## Density of states near the Fermi level, maximum shift of a host atom and outward shift of the neighbours for a set of point defects in crystals that contain germanium

Here we compare 9 point defects in crystals that contain germanium. For each one the table gives the density of states near the Fermi level, maximum shift of a host atom and outward shift of the neighbours. The values come from PBEsol calculations in VASP 6.6.1.

| crystal | crystal structure | defect | DOS within 0.4 eV of the Fermi level (states/eV per atom) | max. shift of a host atom (Å) | mean outward shift of neighbours (Å) |
|---|---|---|---|---|---|
| Cr6CdGe | Pm-3 | Ge-on-Cd antisite, cell of 32 atoms | 0.771 | 0.07 | -0.07 |
| Ti3Co3SiGe2 | P-6 | Si-on-Ge antisite (next to 6 Co and 3 Ti), cell of 27 atoms | 0.750 | 0.05 | -0.04 |
| BaIn2SiGe | I4mm | Ba-on-In antisite, cell of 25 atoms | 0.423 | 0.22 | 0.13 |
| Pd4SiGe | P-6 | Si vacancy (site 1 of 2), cell of 35 atoms | 0.323 | 0.18 | 0.03 |
| Si2GeC | R3m | Ge-on-Si antisite (next to 4 C), cell of 32 atoms | 0.205 | 0.08 | 0.07 |
| Si3Ge3SnC | P3m1 | Ge vacancy (site 2 of 3), cell of 31 atoms | 0.181 | 0.41 | -0.29 |
| SiGe7Sn4 | P3m1 | Sn-on-Ge antisite (site 1 of 7), cell of 36 atoms | 0.163 | 0.15 | 0.13 |
| Si4GeSn2C5 | Pm | C-on-Sn antisite (4-fold site), cell of 24 atoms | 0.140 | 0.52 | -0.08 |
| Si4GeC3 | P-43m | C vacancy, cell of 31 atoms | 0.054 | 0.43 | 0.08 |

The density of states near the Fermi level of the Ge-on-Cd antisite in Cr6CdGe is 0.771 states/eV per atom. This is the highest value here. The lowest value belongs to the C vacancy in Si4GeC3, at 0.054 states/eV per atom. The table shows a trend. The density of states near the Fermi level is usually lower in crystals whose maximum shift of a host atom is larger. An exception is the Ba-on-In antisite in BaIn2SiGe against the Ge-on-Si antisite in Si2GeC: the Ba-on-In antisite in BaIn2SiGe has the larger maximum shift of a host atom of the two (0.22 Å against 0.08 Å), yet its density of states near the Fermi level of 0.423 states/eV per atom is higher than that of the Ge-on-Si antisite in Si2GeC (0.205 states/eV per atom).